This table covers 12 films that contain cobalt. The density of states near the Fermi level and maximum atomic spin moment shown for each were calculated with PBE, with GPAW 26.7.0 as the code. The geometries come from an earlier relaxation with PBEsol.

| crystal | crystal structure | film | DOS within 0.2 eV of the Fermi level (states/eV per atom) | max. spin moment of an atom (μB) |
|---|---|---|---|---|
| Al2CoCu(110) | P4/mmm | 4.0 Å | 0.65 | 0.6 |
| Al2Fe3Co5(110) | – | 10 Å, Al at the surface | 0.61 | 2.7 |
| CoAg(111) | – | 8 Å, Ag at the surface | 0.43 | 1.7 |
| MnCoP(010) | Pnma | 3.4 Å | 0.84 | 2.9 |
| TiCo3(111) | Cu3Au type | 6.1 Å | 1.12 | 1.2 |
| FeCo(010) | Cmme | 5.9 Å | 1.00 | 2.6 |
| FeCo2Pt(110) | Pmmm | 8.4 Å | 0.94 | 2.7 |
| CoIr2(100) | Immm | 5.3 Å | 1.42 | 1.7 |
| Al2Co3Cu3(10-10) | R-3m | 5.8 Å | 0.88 | 1.5 |
| MnAlGaCo(110) | – | 8 Å, Ga at the surface | 0.78 | 3.0 |
| CoCu2(11-20) | CdI2 type | 6.2 Å | 0.81 | 1.8 |
| MnCo2Ge(110) | Heusler | 4.0 Å | 1.05 | 3.3 |

The highest density of states near the Fermi level in the table belongs to CoIr2(100) (1.42 states/eV per atom), and the lowest to CoAg(111) (0.43 states/eV per atom). In this table there is no clear relation between the density of states near the Fermi level and the maximum atomic spin moment.